**Screening films with (010) faces that contain bromine by ionisation energy and minimum direct gap**

The table below lists the ionisation energy and minimum direct gap of 13 films with (010) faces that contain bromine, calculated with HSE06@PBE in GPAW 26.7.0. The atomic positions and cell shapes had already been relaxed with PBEsol, not with the method used for these calculations.

```
crystal,crystal structure,film,ionisation energy (eV),minimum direct gap (eV)
RbInBr4(010),P2_1/c,3.6 Å,7.2,3.67
CsRbSiI5Br(010),Imm2,7.9 Å,6.2,1.49
Li4BrCl3(010),C2/m,9.1 Å,7.3,5.88
Si3GeBr(010),–,"13 Å, H-capped, Br at the surface",5.6,1.18
Cs2BrClO6(010),Cm,9.6 Å,7.5,5.79
YTlBr4(010),Cmmm,15.7 Å,7.0,4.24
Li5BrCl4(010),Immm,7.7 Å,6.9,5.89
Si2Ge2Br(010),–,"13 Å, H-capped, Br at the surface",5.5,1.13
AgBi2S3Br(010),P2_1/m,10.0 Å,6.0,2.13
AlAuAsBr(010),Cc,22.8 Å,5.6,2.27
Zr3Si3Br2N6F4(010),–,"7 Å, Br at the surface",6.6,4.29
CsPbBr3(010),Pnma,4.5 Å,7.0,4.71
CdSbS2Br(010),C2/m,7.8 Å,6.6,2.66
```

At the two ends of the ionisation energy range stand Cs2BrClO6(010), at the top with 7.5 eV, and Si2Ge2Br(010), at the bottom with 5.5 eV. Crystals with a higher ionisation energy tend to have a larger minimum direct gap as well, though not without exceptions. The rule does not hold for every pair. Although RbInBr4(010) has the higher ionisation energy (7.2 eV, compared with 6.9 eV for Li5BrCl4(010)), its minimum direct gap of 3.67 eV is smaller than the 5.89 eV of Li5BrCl4(010). CsRbSiI5Br(010) and AlAuAsBr(010) also go against the tendency: CsRbSiI5Br(010) has the higher ionisation energy (6.2 eV against 5.6 eV), yet its minimum direct gap is smaller than that of AlAuAsBr(010) (1.49 eV against 2.27 eV). Among the crystals that contain chlorine, 3 in number, the mean ionisation energy is 7.2 eV, against 6.3 eV among the others.